Mean nearest-neighbour distance, density of states near the Fermi level and work function of films that contain platinum

For 10 films that contain platinum, we calculated the mean nearest-neighbour distance, density of states near the Fermi level and work function with PBEsol, using VASP. The results are collected in the table below.

| crystal | crystal structure | film | mean nearest-neighbour distance (Å) | DOS within 0.2 eV of the Fermi level (states/eV per atom) | work function (eV) |
|---|---|---|---|---|---|
| Pt2Ru3(001) | – | 9 Å, Pt at the surface | 2.661 | 1.0 | 5.48 |
| PtRu5(010) | Pmmn | 12.9 Å | 2.592 | 1.2 | 5.29 |
| CoNiPt(110) | I4mm | 9.3 Å | 2.429 | 1.3 | 5.20 |
| VNiPt(001) | C2/c | 6.4 Å | 2.504 | 0.9 | 5.13 |
| NiPt(11-20) | R-3m | 4.0 Å | 2.482 | 1.8 | 5.00 |
| NiPtRu2(11-20) | P3m1 | 6.7 Å | 2.486 | 1.5 | 4.82 |
| PtSi(001) | Pnma | 5.9 Å | 2.405 | 0.5 | 4.74 |
| Al2Pt3Ge(001) | – | 7 Å, Ge at the surface | 2.533 | 0.4 | 4.68 |
| Al2GaPt3(001) | – | 7 Å, Ga at the surface | 2.525 | 0.3 | 4.68 |
| AlGa2Pt2(0001) | – | 10 Å, Al at the surface | 2.562 | 0.2 | 4.16 |

At the top of the range in density of states near the Fermi level sits NiPt(11-20) with 1.8 states/eV per atom, and at the bottom AlGa2Pt2(0001) with 0.2 states/eV per atom. As a rule, the density of states near the Fermi level tends to be higher where the work function is larger. Against the tendency, the density of states near the Fermi level of Pt2Ru3(001) is lower than that of NiPt(11-20) (1.0 states/eV per atom against 1.8 states/eV per atom), even though Pt2Ru3(001) has the larger work function (5.48 eV against 5.00 eV).